Calculated minimum direct gap and lattice parameter a of crystals of space group F-43m that contain oxygen

This table covers 18 crystals of space group F-43m that contain oxygen. Its columns give the minimum direct gap and lattice parameter a, computed with PBEsol using GPAW 26.7.0.

| crystal | minimum direct gap (eV) | a (Å) |
|---|---|---|
| Mg4ZrSnO8 | 2.635 | 8.603 |
| BaNaCeBiO6 | 2.196 | 8.574 |
| Mg4TiSnO8 | 3.000 | 8.490 |
| MgAl4PbO8 | 2.838 | 8.454 |
| BaNaCeNbO6 | 2.212 | 8.403 |
| SrZrHfPbO6 | 3.100 | 8.249 |
| TiGeO4 | 4.368 | 8.198 |
| CaZrSnPbO6 | 3.264 | 8.151 |
| BaNaCeAsO6 | 1.752 | 8.147 |
| KCaZrTaO6 | 2.689 | 8.090 |
| NaSrHfNbO6 | 2.498 | 8.061 |
| HfTiSnPbO6 | 2.003 | 8.025 |
| NaHfTiBiO6 | 1.292 | 7.941 |
| KLaTiSnO6 | 3.011 | 7.933 |
| NaScHfTiO6 | 1.149 | 7.861 |
| LaTiAlPbO6 | 2.723 | 7.703 |
| KClO4 | 5.300 | 7.502 |
| SrSeO4 | 3.008 | 7.461 |

For these crystals, the lattice parameter a and the minimum direct gap show no clear link.